My calculations with WC in FLEUR MaX-R8.1 gave the minimum direct gaps of the 10 crystals with the cubic perovskite structure shown in the table. All structures were taken from an earlier relaxation with PBEsol. I added the mean atomic mass for comparison. It is taken from the formula and is not an output of the calculations.

```
crystal,mean atomic mass (u),minimum direct gap (eV)
BaLiH3,29,2.5
CaSnO3,41,2.7
KSnF3,43,1.5
NaCdCl3,48,2.6
RbSnF3,52,1.5
CaHfO3,53,3.8
CsSnF3,62,1.4
RbGeBr3,80,0.2
RbCdBr3,88,1.2
CsSnBr3,98,0.2
```

- RbSnF3 and CaHfO3 have nearly the same mean atomic mass (52 u and 53 u), but their minimum direct gaps are clearly different, at 1.5 eV and 3.8 eV.
- In general I found that a higher mean atomic mass goes together with a smaller minimum direct gap, but not in every case.
- For CaHfO3 and BaLiH3, the relation is reversed. The mean atomic mass of CaHfO3 is higher (53 u against 29 u), but its minimum direct gap is larger (3.8 eV against 2.5 eV).
- The 3 crystals that contain bromine have a mean minimum direct gap of 0.5 eV, while the others have a mean of 2.3 eV.